**Computed values for crystals of space group I4_1/a: band gaps**

The table below lists the calculated band gaps of 11 crystals of space group I4_1/a, obtained with PBEsol in Quantum ESPRESSO 7.5. The geometries were taken from an earlier relaxation carried out with PBE. The mean atomic mass in the table requires no calculation, since it follows from the formula.

| crystal | band gap (eV) | mean atomic mass (u) |
|---|---|---|
| AgReO4 | 2.44 | 59.7 |
| NaIO4 | 1.87 | 35.6 |
| HfGeO4 | 4.06 | 52.5 |
| ZrSiO4 | 4.13 | 30.6 |
| NbAlO4 | 2.90 | 30.6 |
| SnSiO4 | 1.67 | 35.1 |
| ZrHfS4 | 1.02 | 66.3 |
| AgTcO4 | 1.80 | 44.8 |
| HfSnO4 | 2.83 | 60.2 |
| HfSiO4 | 4.82 | 45.1 |
| RbIO4 | 2.46 | 46.1 |

Within this table, the mean atomic mass and the band gap show no clear relation to each other.